# Maximum zone-centre phonon frequency without LO shift and Young's modulus of crystals that contain indium

The table below lists the maximum zone-centre phonon frequency without LO shift and Young's modulus of 9 crystals that contain indium, all calculated with r2SCAN in the unnamed code.

| crystal | max. phonon at Γ, no LO shift (cm⁻¹) | Young's modulus (GPa) |
|---|---|---|
| ScInSi2O7 (C2) | 1151 | 191.6 |
| In2SiGeO7 (Cm) | 1095 | 154.3 |
| GaIn3N4 (P3m1) | 670 | 165.4 |
| ScAlIn2N4 (P-42m) | 657 | 165.3 |
| In5AsP4 (I-4) | 338 | 85.3 |
| AlGa3In2Sb6 (P3m1) | 316 | 70.5 |
| AlGaInSb3 (Cm) | 309 | 73.7 |
| In4SbAsP2 (Amm2) | 300 | 72.8 |
| InCuSe2 (P-4m2) | 208 | 62.1 |

The maximum zone-centre phonon frequency without LO shift ranged from 208 cm⁻¹ for InCuSe2 to 1151 cm⁻¹ for ScInSi2O7, so these two crystals had the lowest and the highest maximum zone-centre phonon frequency without LO shift in the set. The Young's modulus and the maximum zone-centre phonon frequency without LO shift mostly rose together: crystals with a higher Young's modulus generally showed a higher maximum zone-centre phonon frequency without LO shift. The tendency did not hold for GaIn3N4 and In2SiGeO7. Although the Young's modulus of GaIn3N4 was higher (165.4 GPa, compared with 154.3 GPa), its maximum zone-centre phonon frequency without LO shift came out lower (670 cm⁻¹, compared with 1095 cm⁻¹). Splitting the table gave a mean maximum zone-centre phonon frequency without LO shift of 308 cm⁻¹ for the 3 crystals that contain antimony and of 686 cm⁻¹ for the rest. Whether all of these crystals can be made was not settled by these calculations. Some of them exist only on paper.